Table entries give the maximum gap near the Fermi level and maximum atomic spin moment for 10 point defects in crystals that contain silicon. These values come from AM05 calculations carried out in VASP. The structures were not relaxed at the level used here. They were relaxed beforehand with PBEsol.

```
crystal    crystal structure                                      defect  max. gap near the Fermi level (eV)  max. spin moment of an atom (μB)
Y2Si2O7                 C2/m                                      25% Al                               4.917                             0.269
Si2GeO6                   C2                                    12.5% Al                               4.574                             0.167
Si3Ge3N8                  R3                Si vacancy, cell of 27 atoms                               2.065                             0.490
Ge2SiN4                   Pm                                     12.5% O                               1.693                             0.302
Si2GeN4               P2_1/m            N interstitial, cell of 29 atoms                               2.052                             0.541
Hf2Si3C5                P3m1                   B-doped, cell of 30 atoms                               0.838                             0.130
LuScSi2O7                 C2                Si vacancy, cell of 32 atoms                               4.050                             0.822
Hf2SiGeO8              I-4m2  Hf vacancy (site 2 of 2), cell of 47 atoms                               4.583                             0.319
Si3N4                 P6_3/m                  Sb-doped, cell of 42 atoms                               1.895                             0.220
In2SiGeO7                 Cm                  Al-doped, cell of 44 atoms                               2.284                             0.329
```

The maximum atomic spin moment ranges from 0.130 μB for B-doped Hf2Si3C5 to 0.822 μB for the Si vacancy in LuScSi2O7. In this table, the maximum atomic spin moment and the maximum gap near the Fermi level show no clear relation.